**Table of lattice parameter a and Fermi velocity for crystals of the Cu3Au type**

Below are 12 crystals of the Cu3Au type with their lattice parameter a and Fermi velocity. All values are calculated, with PBE in ABINIT 10.8.3.

```
crystal   a (Å)  mean Fermi velocity (×10⁵ m/s)
Fe3Si    3.5763                           2.673
Fe3Ge    3.6527                           2.879
GaFe3    3.6607                           2.908
LiPd3    3.8865                           3.068
ScZr3    4.5309                           3.209
AlPt3    3.9176                           3.736
InPt3    4.0496                           3.772
NiMo3    3.8740                           5.040
ZrAl3    4.1032                           7.057
LiAu3    4.0610                           7.493
LiAl3    4.0233                          11.548
InAg3    4.2368                          12.229
```

I find that a higher Fermi velocity usually goes with a larger lattice parameter a here. I note LiAl3 and ScZr3 as one departure from the rule. The Fermi velocity of LiAl3 (11.548 ×10⁵ m/s) is higher than that of ScZr3 (3.209 ×10⁵ m/s), and still its lattice parameter a, 4.0233 Å, is smaller than 4.5309 Å.